Calculated band gap and formation energy of crystals of space group Cm that contain selenium

Listed here are 8 crystals of space group Cm that contain selenium with their band gap and formation energy. I obtained every value from PBEsol calculations run in VASP.

```
crystal        band gap (eV)  formation energy (eV/atom)
GaCuTeSe               0.000                       −0.14
Sn2Sb2Te4Se            0.000                       −0.18
Hg4Sn2Te3Se3           0.000                       −0.20
GeSnTeSe               0.000                       −0.24
GaIn3Te3Se             0.000                       −0.30
TiSn3Te2Se2S4          0.000                       −0.49
Mg5TeSe3S              1.536                       −1.19
Mg5TeSeS3              1.840                       −1.26
```

I see a general tendency for the formation energy to decrease as the band gap increases. At the top end of formation energy is GaCuTeSe with −0.14 eV/atom. At the bottom end is Mg5TeSeS3 with −1.26 eV/atom.